Computed effective electron mass and volume per atom of selected crystals of three elements

Using optB88-vdW in VASP, I worked out the effective electron mass and volume per atom for 8 crystals of three elements, and these calculated values make up the table below. Unlike the other columns, the mean atomic mass comes straight from the formula rather than from the calculations.

```
crystal	structure	electron mass (mₑ)	volume per atom (Å³)	mean atomic mass (u)
LiPN2	I-42d	0.46	9.4	16
ZrSiC2	P6_3mc	0.50	13.4	36
LuAgF4	R-3m	0.57	14.2	60
AlSiTe	R-3m	0.39	27.6	61
Cu4ICl3	P-43m	0.20	21.6	61
SnPBr	P3m1	0.51	27.3	77
ZrAsBr	P3m1	1.00	26.8	82
HfPbO3	cubic perovskite	0.28	14.1	87
```

The effective electron mass is largest for ZrAsBr, at 1.00 mₑ, and smallest for Cu4ICl3, at 0.20 mₑ. No clear trend links the volume per atom to the effective electron mass in this set of results.